Calculated surface energy and mean nearest-neighbour distance of films that contain antimony

The table lists the surface energy and mean nearest-neighbour distance of 12 films that contain antimony, calculated with MACE-MPA-0 in MACE 0.3.16.

| crystal | crystal structure | film | surface energy (J/m²) | mean nearest-neighbour distance (Å) |
|---|---|---|---|---|
| Y2Mn2AlSb(010) | Amm2 | 5.9 Å | 1.10 | 2.730 |
| GaPd2Sb(100) | Pmn2_1 | 5.6 Å | 0.89 | 2.571 |
| AlGaIn2Sb4(11-20) | R3m | 9.1 Å | 0.40 | 2.732 |
| NiSbS(001) | P2_13 | 11.7 Å | 0.52 | 2.397 |
| SrCuSb(11-20) | P6_3/mmc | 4.5 Å | 0.71 | 2.696 |
| AlGa2SbAs2(11-20) | P3m1 | 10.3 Å | 0.50 | 2.494 |
| SrSb2O6(10-11) | P-31m | 3.5 Å | 0.86 | 2.023 |
| Al3SbAs2(100) | Imm2 | 10.3 Å | 0.58 | 2.483 |
| NbRuSb(110) | half-Heusler | 4.4 Å | 1.57 | 2.580 |
| BaSb2O6(11-20) | P-31m | 10.8 Å | 0.95 | 2.056 |
| Na2Li4InSb(10-10) | R-3m | 5.6 Å | 0.45 | 2.839 |
| Ga4BSb2As3(11-20) | R3m | 4.0 Å | 0.45 | 2.376 |

The mean nearest-neighbour distance ranges from 2.023 Å for SrSb2O6(10-11) to 2.839 Å for Na2Li4InSb(10-10). In this table, mean nearest-neighbour distance and surface energy show no clear relation.